For 11 films with (0001) faces, density of states near the Fermi level and maximum atomic spin moment were calculated with PBE in GPAW 26.7.0 and are given in the table.

| crystal | crystal structure | film | DOS within 0.2 eV of the Fermi level (states/eV per atom) | max. spin moment of an atom (μB) |
|---|---|---|---|---|
| GaRu3(0001) | P6_3/mmc | 4.4 Å | 1.2 | 0.000 |
| Co2Rh(0001) | – | 12 Å, Rh at the surface | 1.1 | 1.844 |
| Co3Ir2(0001) | – | 10 Å, Ir at the surface | 1.1 | 1.809 |
| Co5Rh2(0001) | – | 14 Å, Rh at the surface | 1.1 | 1.829 |
| Fe4Co(0001) | R-3m | 12.3 Å | 0.9 | 2.794 |
| CoCu2(0001) | – | 13 Å, Cu at the surface | 0.9 | 1.637 |
| FeCoPd(0001) | – | 12 Å, Pd at the surface | 0.8 | 2.654 |
| CoCuAg(0001) | – | 13 Å, Ag at the surface | 0.8 | 1.699 |
| FeCoPt(0001) | – | 12 Å, Pt at the surface | 0.8 | 2.656 |
| MgCoCu(0001) | – | 13 Å, Mg at the surface | 0.7 | 1.543 |
| V2O3(0001) | R-3c | 4.8 Å | 0.6 | 1.836 |

The largest maximum atomic spin moment was found for Fe4Co(0001), at 2.794 μB. The smallest maximum atomic spin moment was that of GaRu3(0001), at 0.000 μB. The data gave no sign of a clear link between density of states near the Fermi level and maximum atomic spin moment. Of the crystals listed, 3 contain iron. Their mean maximum atomic spin moment was 2.701 μB, that of the others 1.525 μB.